What you see in the table are the maximum gap near the Fermi level, change in volume per atom and distance to the site's neighbours of 14 point defects in crystals that contain tin, calculated with LDA using VASP.

```
crystal     crystal structure                      defect  max. gap near the Fermi level (eV)  change in volume (%)  mean distance to neighbours (Å)
Ba2ZrSnO6              P4/mmm                    12.5% In                               1.757                −0.185                            2.897
MgSnSeS                   R3m  Ag-doped, cell of 28 atoms                               0.387                −0.967                            2.748
Sn4SeS7                   R3m  Cl-doped, cell of 24 atoms                               0.701                 0.206                            2.739
ZrSnS4                   Imma  Se-doped, cell of 24 atoms                               0.202                 0.610                            2.705
Hf2AgIrSn2                R3m  Nb-doped, cell of 24 atoms                               0.744                −0.335                            2.696
HfNiSn           half-Heusler  Sb-doped, cell of 24 atoms                               0.445                −0.027                            2.574
SnS2                   P6_3mc                    12.5% Hf                               0.388                 0.027                            2.540
BaSnO3       cubic perovskite  Cl-doped, cell of 40 atoms                               0.911                 4.476                            2.374
SnPbBi2O6                  R3  Zr-doped, cell of 40 atoms                               2.073                −0.131                            2.121
TiSnO4                  I-4m2  Ga-doped, cell of 30 atoms                               2.526                −1.633                            2.042
Zn2GeSnO6                  R3                    12.5% Li                               2.208                −0.599                            1.955
Si4SnC5                   R3m   B-doped, cell of 40 atoms                               1.176                 0.600                            1.947
ZrSnO4                   Cmmm  Al-doped, cell of 24 atoms                               2.354                −2.752                            1.946
Si3SnO8                  Cmmm  Al-doped, cell of 24 atoms                               3.651                 1.696                            1.889
```

- In general, a larger distance to the site's neighbours comes with a smaller maximum gap near the Fermi level in this table, with some exceptions.
- One pair that breaks the pattern is Ba2ZrSnO6 with 12.5% In and SnS2 with 12.5% Hf. The distance to the site's neighbours of Ba2ZrSnO6 with 12.5% In is 2.897 Å and that of SnS2 with 12.5% Hf is 2.540 Å, yet the maximum gap near the Fermi level of Ba2ZrSnO6 with 12.5% In, 1.757 eV, is larger than the 0.388 eV of SnS2 with 12.5% Hf.
- If we split the table, the 7 crystals that contain oxygen average 2.211 eV in maximum gap near the Fermi level, and the others average 0.578 eV.
- The maximum gap near the Fermi level spans from 0.202 eV for Se-doped ZrSnS4 up to 3.651 eV for Al-doped Si3SnO8.